# Mean nearest-neighbour distance, elastic constant C12 and formation energy: calculated values for crystals of space group I-4m2 that contain gold

The table lists the mean nearest-neighbour distance, elastic constant C12 and formation energy of 6 crystals of space group I-4m2 that contain gold, calculated with PET-MAD-S 1.6 in UPET.

\begin{tabular}{lrrr}
\hline
crystal & mean nearest-neighbour distance (Å) & C12 (GPa) & formation energy (eV/atom) \\
\hline
LaGa3Au & 2.70 & 42 & -0.7073 \\
SrZnAu5 & 2.81 & 131 & -0.4480 \\
AlCuAu2 & 2.71 & 151 & -0.2244 \\
TlAuTe2 & 2.91 & 32 & -0.0333 \\
Au4BrN & 2.23 & 95 & 0.5447 \\
Au4IN & 2.24 & 70 & 0.5552 \\
\hline
\end{tabular}

Sorted by mean nearest-neighbour distance, the crystals show no systematic order in elastic constant C12. AlCuAu2 has the highest elastic constant C12 in the table (151 GPa). The lowest elastic constant C12 is found for TlAuTe2 (32 GPa). Similar mean nearest-neighbour distances do not imply similar elastic constants C12. LaGa3Au has a mean nearest-neighbour distance of 2.70 Å and AlCuAu2 one of 2.71 Å, yet their elastic constants C12 are 42 GPa and 151 GPa.